### Computed minimum direct gaps of selected crystals that contain platinum

This table holds calculated minimum direct gaps for 11 crystals that contain platinum. The calculations were done in Quantum ESPRESSO 7.5 at the LDA level. The calculations used structures that had first been relaxed with PBEsol. The mean atomic mass is given by the formula of each crystal and was not computed.

```json
[
  {"crystal": "PdPtSe4 (P2_1/c)", "mean atomic mass (u)": 103, "minimum direct gap (eV)": 0.5},
  {"crystal": "K2PtI6 (P4/mnc)", "mean atomic mass (u)": 115, "minimum direct gap (eV)": 0.8},
  {"crystal": "Pt4Se3S5 (Cm)", "mean atomic mass (u)": 98, "minimum direct gap (eV)": 0.8},
  {"crystal": "K2PtBr6 (P4/mnc)", "mean atomic mass (u)": 84, "minimum direct gap (eV)": 1.3},
  {"crystal": "Na2PtCl6 (Fm-3m)", "mean atomic mass (u)": 50, "minimum direct gap (eV)": 1.5},
  {"crystal": "Cs4PdPtC4 (P-3m1)", "mean atomic mass (u)": 88, "minimum direct gap (eV)": 1.5},
  {"crystal": "K2PtCl6 (Fm-3m)", "mean atomic mass (u)": 54, "minimum direct gap (eV)": 1.6},
  {"crystal": "K2PtCl6 (P4/mnc)", "mean atomic mass (u)": 54, "minimum direct gap (eV)": 1.7},
  {"crystal": "Cs2PtCl6 (Fm-3m)", "mean atomic mass (u)": 75, "minimum direct gap (eV)": 1.9},
  {"crystal": "CdPtF6 (R-3)", "mean atomic mass (u)": 53, "minimum direct gap (eV)": 2.1},
  {"crystal": "Li8PtO6 (R-3)", "mean atomic mass (u)": 23, "minimum direct gap (eV)": 2.2}
]
```

The minimum direct gap ranges from 0.5 eV for PdPtSe4 to 2.2 eV for Li8PtO6. If one sorts the crystals by mean atomic mass, the minimum direct gap mostly moves the other way: a higher mean atomic mass tends to come with a smaller minimum direct gap. Compare Cs2PtCl6 with Na2PtCl6. The mean atomic mass of Cs2PtCl6 is higher (75 u against 50 u), while its minimum direct gap is larger (1.9 eV against 1.5 eV), contrary to the tendency. Going down a group in the series K2PtCl6 (P4/mnc) 1.7 eV, K2PtBr6 1.3 eV, K2PtI6 0.8 eV, the minimum direct gap decreases at every step.